The table below lists the net spin moment per atom and Fermi velocity of 7 crystals of two elements, all calculated with WC in PySCF 2.15.1. These runs used structures relaxed previously with PBE.

```
crystal  structure  net moment per atom (μB)  mean Fermi velocity (×10⁵ m/s)
HoTe     rock salt                       1.8                            0.41
TmN      rock salt                       1.0                            0.95
HoP      rock salt                       2.0                            0.34
NiPt        P4/mmm                       0.6                            3.22
TbS      rock salt                       3.3                            2.97
TbN      rock salt                       3.1                            1.66
HoS      rock salt                       2.0                            8.13
```

No obvious pattern links the net spin moment per atom of these crystals to their Fermi velocity.